All 17 films that contain phosphorus in the table were run through VASP 6.6.1 with PBEsol to obtain their electron affinity, ionisation energy, surface energy and band gap.

\begin{tabular}{lrrrrrr}
\hline
crystal & crystal structure & film & electron affinity (eV) & ionisation energy (eV) & surface energy (J/m²) & band gap (eV) \\
\hline
InBAsP(11-20) & P3m1 & 7.4 Å & 4.18 & 4.88 & 0.31 & 0.699 \\
Al3AsP2(010) & Imm2 & 17.6 Å & 4.62 & 5.49 & 0.98 & 0.870 \\
Al2InAsP2(010) & Imm2 & 12.0 Å & 4.49 & 5.23 & 0.98 & 0.736 \\
Ga4InP5(11-20) & R3m & 5.9 Å & 4.98 & 5.36 & 0.84 & 0.377 \\
Al3Ga2P4N(010) & Cm & 5.6 Å & 4.90 & 5.53 & 0.99 & 0.629 \\
Ga2InSbP2(100) & I-4m2 & 4.1 Å & 3.98 & 4.76 & 0.53 & 0.780 \\
AlIn2P3(11-20) & P3m1 & 8.1 Å & 4.10 & 5.44 & 0.72 & 1.339 \\
BeSiP2(11-20) & R3m & 7.2 Å & 5.05 & 5.49 & 1.05 & 0.443 \\
AlIn2P2N(11-20) & P3m1 & 5.8 Å & 4.51 & 5.15 & 0.82 & 0.645 \\
K4ZnAsP(11-20) & R3m & 14.1 Å & 2.39 & 2.87 & 0.32 & 0.477 \\
GaIn4P5(100) & Imm2 & 6.1 Å & 4.72 & 5.25 & 0.75 & 0.529 \\
ZnP2(001) & P4\_32\_12 & 13.8 Å & 3.61 & 5.03 & 0.60 & 1.422 \\
AlInAsP(11-20) & R3m & 16.3 Å & 4.16 & 5.02 & 0.61 & 0.851 \\
In5As2P3(11-20) & R3m & 4.2 Å & 3.65 & 5.27 & 0.51 & 1.624 \\
AlInP2(11-20) & P3m1 & 8.0 Å & 3.91 & 5.60 & 0.69 & 1.689 \\
In4As2PN(11-20) & R3m & 8.1 Å & 4.45 & 5.13 & 0.41 & 0.678 \\
Ga3As2P(100) & Imm2 & 5.9 Å & 4.93 & 5.11 & 0.79 & 0.180 \\
\hline
\end{tabular}

There is a general tendency for a higher surface energy to come with a higher ionisation energy. Compared with AlInP2(11-20), Al2InAsP2(010) has a higher surface energy, 0.98 J/m² against 0.69 J/m², and nevertheless a lower ionisation energy, 5.23 eV against 5.60 eV. AlInP2(11-20) has the highest ionisation energy of the set, 5.60 eV, while the lowest ionisation energy is that of K4ZnAsP(11-20), 2.87 eV.